Calculated values of elastic constant C44, band gap and minimum optical phonon frequency for crystals of space group P4/nmm

The table below lists the elastic constant C44, band gap and minimum optical phonon frequency of 12 crystals of space group P4/nmm, as they were calculated with PBEsol in Quantum ESPRESSO 7.5.

```json
[
  {"crystal": "TaMo", "C44 (GPa)": 95, "band gap (eV)": 0.00, "min. optical phonon at Γ (cm⁻¹)": 135},
  {"crystal": "RbLiS", "C44 (GPa)": 14, "band gap (eV)": 2.87, "min. optical phonon at Γ (cm⁻¹)": 75},
  {"crystal": "Na2InH4ClO4", "C44 (GPa)": 19, "band gap (eV)": 3.37, "min. optical phonon at Γ (cm⁻¹)": 50},
  {"crystal": "ScInN2", "C44 (GPa)": 136, "band gap (eV)": 0.37, "min. optical phonon at Γ (cm⁻¹)": 115},
  {"crystal": "KMgP", "C44 (GPa)": 15, "band gap (eV)": 1.75, "min. optical phonon at Γ (cm⁻¹)": 108},
  {"crystal": "CoCu", "C44 (GPa)": 127, "band gap (eV)": 0.00, "min. optical phonon at Γ (cm⁻¹)": 145},
  {"crystal": "CsLaMoO5", "C44 (GPa)": 3, "band gap (eV)": 3.07, "min. optical phonon at Γ (cm⁻¹)": 35},
  {"crystal": "TiVAs", "C44 (GPa)": 68, "band gap (eV)": 0.00, "min. optical phonon at Γ (cm⁻¹)": 105},
  {"crystal": "ScCuAs2", "C44 (GPa)": 58, "band gap (eV)": 0.00, "min. optical phonon at Γ (cm⁻¹)": 86},
  {"crystal": "CsLiTe", "C44 (GPa)": 7, "band gap (eV)": 2.22, "min. optical phonon at Γ (cm⁻¹)": 48},
  {"crystal": "NaLiS", "C44 (GPa)": 25, "band gap (eV)": 3.09, "min. optical phonon at Γ (cm⁻¹)": 138},
  {"crystal": "PbBrF", "C44 (GPa)": 21, "band gap (eV)": 2.46, "min. optical phonon at Γ (cm⁻¹)": 42}
]
```

- The elastic constant C44 ranged from 3 GPa for CsLaMoO5 to 136 GPa for ScInN2.
- Crystals with a higher minimum optical phonon frequency tended to have a higher elastic constant C44 as well.
- This did not hold for RbLiS and PbBrF. The minimum optical phonon frequency of RbLiS was higher (75 cm⁻¹ against 42 cm⁻¹), while its elastic constant C44 was lower (14 GPa against 21 GPa).
- Splitting the table into the 3 crystals that contain lithium and the rest gave mean values of the elastic constant C44 of 15 GPa and 60 GPa, respectively.

Measured band gaps are usually larger than those calculated with PBEsol.